For each of 16 films that contain germanium, the workflow calculated the work function, surface energy and mean nearest-neighbour distance with PBE, using GPAW. The results are collected in the following table.

| crystal | crystal structure | film | work function (eV) | surface energy (J/m²) | mean nearest-neighbour distance (Å) |
|---|---|---|---|---|---|
| Si2GeC(11-20) | R3m | 5.2 Å | 4.801 | 0.634 | 2.007 |
| NiPdGe2(100) | Pmn2_1 | 3.6 Å | 4.790 | 1.015 | 2.476 |
| Ni2Ge3(10-10) | P-3m1 | 3.5 Å | 4.645 | 1.150 | 2.334 |
| NiGe(010) | Pmmn | 8.4 Å | 4.642 | 1.086 | 2.384 |
| RhGe(100) | Pnma | 8.6 Å | 4.606 | 1.889 | 2.469 |
| PdPtGe2(100) | Pmn2_1 | 7.4 Å | 4.589 | 1.116 | 2.494 |
| MnGaGe(100) | P4/nmm | 7.9 Å | 4.534 | 1.081 | 2.505 |
| CoGe(001) | P2_13 | 13.9 Å | 4.510 | 1.296 | 2.375 |
| Si2Ge3Pb(11-20) | P3m1 | 6.2 Å | 4.453 | 0.601 | 2.475 |
| Si2Ge2SnC(010) | Imm2 | 3.9 Å | 4.400 | 0.693 | 2.304 |
| W3Si4Ge2(010) | Fmm2 | 20.8 Å | 4.317 | 1.884 | 2.589 |
| Zn3Ge(100) | I4/mmm | 4.0 Å | 4.299 | 0.695 | 2.766 |
| GeSn(100) | Fmmm | 8.2 Å | 4.221 | 0.443 | 2.726 |
| TiSiGe(001) | C2/c | 10.9 Å | 3.920 | 1.663 | 2.565 |
| SrAlGe(11-20) | P-6m2 | 8.7 Å | 3.732 | 0.772 | 2.793 |
| SrNi2Ge2(100) | I4/mmm | 6.3 Å | 3.671 | 0.988 | 2.498 |

As a broad tendency, the crystals with a larger work function are the ones with a smaller mean nearest-neighbour distance, though not in every case. One exception is NiPdGe2(100) compared with Si2Ge2SnC(010). Although the work function of NiPdGe2(100) is larger, at 4.790 eV against 4.400 eV, its mean nearest-neighbour distance of 2.476 Å is larger than the 2.304 Å of Si2Ge2SnC(010). A similar work function, 4.801 eV for Si2GeC(11-20) and 4.790 eV for NiPdGe2(100), does not lead to a similar mean nearest-neighbour distance here: the values are 2.007 Å and 2.476 Å.